For 6 crystals that contain nitrogen, the product of resistivity and mean free path, mean nearest-neighbour distance, Fermi velocity and Drude plasma energy were calculated with r2SCAN in the unnamed plane-wave code. The values are given below.

| crystal | resistivity × mean free path (×10⁻¹⁶ Ω m²) | mean nearest-neighbour distance (Å) | mean Fermi velocity (×10⁵ m/s) | Drude plasma energy (eV) |
|---|---|---|---|---|
| AlMoN2 (P3m1) | 10.81 | 1.905 | 2.4 | 3.6 |
| VWCN (P3m1) | 40.60 | 2.128 | 3.0 | 1.9 |
| NbVN2 (P-6m2) | 21.83 | 2.122 | 3.3 | 2.9 |
| Sr2N (R-3m) | 37.39 | 2.600 | 5.2 | 2.6 |
| Hf2CN (P-3m1) | 14.28 | 2.288 | 5.8 | 4.6 |
| HfTaCN (P4/mmm) | 7.38 | 2.242 | 9.2 | 8.1 |

The mean nearest-neighbour distance and the Fermi velocity tend to increase together. Against the tendency, the Fermi velocity of Sr2N is lower than that of HfTaCN (5.2 ×10⁵ m/s against 9.2 ×10⁵ m/s), although Sr2N has the larger mean nearest-neighbour distance (2.600 Å against 2.242 Å). Mean nearest-neighbour distance: maximum for Sr2N (2.600 Å), minimum for AlMoN2 (1.905 Å).